The calculations cover 8 crystals of space group Pna2_1. They were run with SevenNet-l3i5+D3(BJ) in SevenNet 0.13.0. The table collects the resulting lattice parameter b and volume per atom.

| crystal | b (Å) | volume per atom (Å³) |
|---|---|---|
| LiInSe2 | 8.38 | 25.826 |
| LiGaSe2 | 8.17 | 22.913 |
| LiAlSe2 | 8.17 | 22.629 |
| SiO2 | 6.91 | 14.466 |
| AlAgO2 | 7.00 | 12.836 |
| MgGeN2 | 6.62 | 11.808 |
| ZnGeN2 | 6.45 | 11.486 |
| MgSiN2 | 6.45 | 10.588 |

The range of the volume per atom runs from 10.588 Å³ for MgSiN2 to 25.826 Å³ for LiInSe2. A larger lattice parameter b usually means a larger volume per atom in this table. The link is a tendency, not an exact one. Compare AlAgO2 with SiO2. The lattice parameter b of AlAgO2 is larger, 7.00 Å against 6.91 Å. But the volume per atom of AlAgO2 is smaller, 12.836 Å³ against 14.466 Å³. The mean volume per atom is 23.789 Å³ for the 3 crystals that contain selenium. It is 12.237 Å³ for the others. Down one group, in the series LiAlSe2 22.629 Å³, LiGaSe2 22.913 Å³, LiInSe2 25.826 Å³, the volume per atom increases steadily.